This table gives calculated values of the formation energy and maximum zone-centre phonon frequency without LO shift for 9 crystals that contain palladium. All values come from r2SCAN calculations run in VASP.

```json
[
  {"crystal": "BaPd2As2", "structure": "P4/mmm", "formation energy (eV/atom)": -0.86, "max. phonon at Γ, no LO shift (cm⁻¹)": 217},
  {"crystal": "PdSnS", "structure": "Pca2_1", "formation energy (eV/atom)": -0.55, "max. phonon at Γ, no LO shift (cm⁻¹)": 318},
  {"crystal": "Hf2Pd", "structure": "I4/mmm", "formation energy (eV/atom)": -0.53, "max. phonon at Γ, no LO shift (cm⁻¹)": 175},
  {"crystal": "Th2Pd", "structure": "I4/mcm", "formation energy (eV/atom)": -0.53, "max. phonon at Γ, no LO shift (cm⁻¹)": 135},
  {"crystal": "Pd3PtSi8", "structure": "Pm-3m", "formation energy (eV/atom)": -0.21, "max. phonon at Γ, no LO shift (cm⁻¹)": 377},
  {"crystal": "CdPd2", "structure": "cubic Laves", "formation energy (eV/atom)": -0.18, "max. phonon at Γ, no LO shift (cm⁻¹)": 309},
  {"crystal": "CuAgPdSb", "structure": "F-43m", "formation energy (eV/atom)": -0.03, "max. phonon at Γ, no LO shift (cm⁻¹)": 138},
  {"crystal": "FePd", "structure": "CsCl type", "formation energy (eV/atom)": -0.02, "max. phonon at Γ, no LO shift (cm⁻¹)": 182},
  {"crystal": "NiPd", "structure": "CsCl type", "formation energy (eV/atom)": 0.06, "max. phonon at Γ, no LO shift (cm⁻¹)": 210}
]
```

The maximum zone-centre phonon frequency without LO shift and the formation energy vary here without any evident relation to each other. The formation energy ranges from −0.86 eV/atom for BaPd2As2 to 0.06 eV/atom for NiPd.